**On the Fermi velocity, product of resistivity and mean free path and density of states near the Fermi level of crystals of space group R-3m**

For 9 crystals of space group R-3m, the table gives the Fermi velocity, product of resistivity and mean free path and density of states near the Fermi level as calculated with r2SCAN in the unnamed plane-wave code. All structures used here had first been relaxed with PBEsol.

| crystal | mean Fermi velocity (×10⁵ m/s) | resistivity × mean free path (×10⁻¹⁶ Ω m²) | DOS within 0.2 eV of the Fermi level (states/eV per atom) |
|---|---|---|---|
| Ba2N | 2.991 | 33.15 | 0.6 |
| NaTiS2 | 3.246 | 16.23 | 0.6 |
| Hf2PC | 7.427 | 13.21 | 0.3 |
| TaSiGe2 | 6.393 | 12.54 | 0.4 |
| Hf2CO | 7.455 | 12.02 | 0.2 |
| TaSiC2 | 7.005 | 10.68 | 0.2 |
| Hf2BC | 6.327 | 10.46 | 0.4 |
| Hf2CN | 9.508 | 10.30 | 0.2 |
| TaSiB2 | 6.017 | 7.39 | 0.5 |

On the whole, a higher density of states near the Fermi level goes with a lower Fermi velocity. Hf2PC and TaSiC2 go against this tendency: Hf2PC has the higher density of states near the Fermi level of the two (0.3 states/eV per atom against 0.2 states/eV per atom), yet its Fermi velocity, 7.427 ×10⁵ m/s, is higher than that of TaSiC2, 7.005 ×10⁵ m/s. Of the crystals in the table, Hf2CN has the highest Fermi velocity, 9.508 ×10⁵ m/s, and Ba2N the lowest Fermi velocity, 2.991 ×10⁵ m/s.